Crystals that contain oxygen compared by band gap and effective electron mass

For this exercise we calculated the band gap and effective electron mass of 6 crystals that contain oxygen with LDA, using GPAW, and collected the results in the table. Before the calculations, all structures were relaxed with a different method, PBE.

```
crystal,structure,band gap (eV),electron mass (mₑ)
Hf2SiSnO8,Cmm2,2.605,0.4
Ba2SrSn3O9,P-3m1,0.395,0.1
Mg4SiSnO8,F-43m,2.867,0.3
RbAu3O2,P-3m1,1.722,1.3
La2LuAlO6,P4/mmm,1.282,0.6
Si2P2O,Cmc2_1,1.459,0.5
```

- No crystal in the table exceeds Mg4SiSnO8 in band gap (2.867 eV), and none falls below Ba2SrSn3O9 (0.395 eV).
- Sorting the crystals by effective electron mass does not bring any order into the band gap.
- Among the crystals that contain silicon, 3 in number, the band gap averages 2.310 eV. The other crystals average 1.133 eV.

Keep in mind that band gaps calculated with LDA are usually smaller than measured ones.